# Crystals of space group P-43m: longitudinal speed of sound, shear modulus and effective electron mass from calculation

The longitudinal speed of sound, shear modulus and effective electron mass shown for these 11 crystals of space group P-43m are calculated values, obtained with PBEsol in VASP.

| crystal | longitudinal speed of sound (km/s) | shear modulus (GPa) | electron mass (mₑ) |
|---|---|---|---|
| Be4SO3 | 10.645 | 114 | 0.45 |
| Nb4Co4SiGe3 | 6.583 | 108 | 0.23 |
| HfTi3Ni4Si4 | 6.839 | 98 | 0.77 |
| Ti4Pt4Si3Ge | 5.413 | 72 | 0.54 |
| ZrTi3Pd4Sn4 | 5.074 | 55 | 0.76 |
| Y3ScPt4Sb4 | 4.397 | 55 | 0.08 |
| Li4Mg4BiAs3 | 4.869 | 33 | 0.17 |
| BeHg3S4 | 3.763 | 23 | 0.08 |
| Mg3BeSe4 | 4.818 | 20 | 0.19 |
| Mg3CdS4 | 5.427 | 18 | 0.23 |
| CuAg3Br4 | 2.962 | 5 | 0.13 |

The 3 crystals that contain titanium have a mean effective electron mass of 0.69 mₑ, against 0.20 mₑ for the rest. Sorting the table by effective electron mass reveals a broad trend: crystals with a larger effective electron mass mostly have a higher longitudinal speed of sound too. The rule does not hold for every pair. ZrTi3Pd4Sn4 has a larger effective electron mass than Nb4Co4SiGe3 (0.76 mₑ against 0.23 mₑ), yet a lower longitudinal speed of sound (5.074 km/s against 6.583 km/s).